Below: densities of states near the Fermi level for 8 crystals that contain mercury, as calculated with LDA (VWN) in FLEUR MaX-R8.1. The calculations started from structures already relaxed with PBE. The column for mean atomic mass came from the chemical formula alone, not from any calculation.

\begin{tabular}{lrr}
\hline
crystal & mean atomic mass (u) & DOS within 0.2 eV of the Fermi level (states/eV per atom) \\
\hline
HgRu3C (Pm-3m) & 103 & 1.4 \\
Fe3HgC (Pm-3m) & 76 & 1.2 \\
Ni3HgC (Pm-3m) & 78 & 0.8 \\
HgSbSe2 (P3m1) & 120 & 0.6 \\
Hg2TeSe (P4/mmm) & 152 & 0.6 \\
Zn2HgAsP (P4mm) & 87 & 0.4 \\
Cu2Hg2N (P4/mmm) & 108 & 0.4 \\
Cs2CdHgH6 (Fm-3m) & 58 & 0.1 \\
\hline
\end{tabular}

The density of states near the Fermi level and the mean atomic mass did not follow each other in any clear way here. The density of states near the Fermi level ranged from 0.1 states/eV per atom for Cs2CdHgH6 up to 1.4 states/eV per atom for HgRu3C.